The ionisation energy, electron affinity and minimum direct gap below were calculated for 7 films that contain mercury with PBE+D3(BJ), using CP2K. The geometries used here were relaxed with PBE beforehand.

| crystal | crystal structure | film | ionisation energy (eV) | electron affinity (eV) | minimum direct gap (eV) |
|---|---|---|---|---|---|
| CdHg4TeSe4(010) | Imm2 | 9.0 Å | 5.3 | 4.65 | 0.60 |
| Na6Ca2HgO6(110) | – | 7 Å, Ca at the surface | 2.4 | 1.68 | 0.77 |
| ZnHgSe2(11-20) | P3m1 | 8.5 Å | 5.7 | 4.47 | 1.19 |
| Na6HgPb2O6(110) | – | 7 Å, Pb at the surface | 4.3 | 2.90 | 1.40 |
| HgZnTe2(11-20) | R3m | 4.5 Å | 5.2 | 3.59 | 1.71 |
| ZnHgS2(11-20) | R3m | 4.0 Å | 6.0 | 4.11 | 1.88 |
| Na2HgO2(110) | – | 7 Å, Hg at the surface | 4.8 | 2.91 | 1.91 |

Crystals with a higher ionisation energy mostly have a larger electron affinity as well. Not all crystals follow this. ZnHgS2(11-20) has a higher ionisation energy than CdHg4TeSe4(010) (6.0 eV against 5.3 eV) but a smaller electron affinity (4.11 eV against 4.65 eV).